**Mean nearest-neighbour distance and Poisson's ratio for crystals that contain nitrogen**

Included here are 13 crystals that contain nitrogen, each with its mean nearest-neighbour distance and Poisson's ratio. The calculations were carried out in VASP at the AM05 level.

```
crystal,structure,mean nearest-neighbour distance (Å),Poisson's ratio
TiPN3,Amm2,1.70,0.3396
HfPN3,Amm2,1.73,0.3323
AlN,P6_3/mmc,1.91,0.2571
NbN,rock salt,2.20,0.3326
LaN,rock salt,2.63,0.2736
Ti4C3N,Pm-3m,2.13,0.1992
GaN,P6_3/mmc,1.90,0.2642
AlN,wurtzite,1.89,0.2517
ScN,rock salt,2.24,0.1903
InN,rock salt,2.32,0.2592
B3PN2,Imm2,1.64,0.1451
AlN,rock salt,2.02,0.1628
GaN,zinc blende,1.95,0.2569
```

Of the crystals listed, B3PN2 has the lowest Poisson's ratio (0.1451) and TiPN3 the highest (0.3396). The mean nearest-neighbour distance of a crystal here gives little indication of its Poisson's ratio.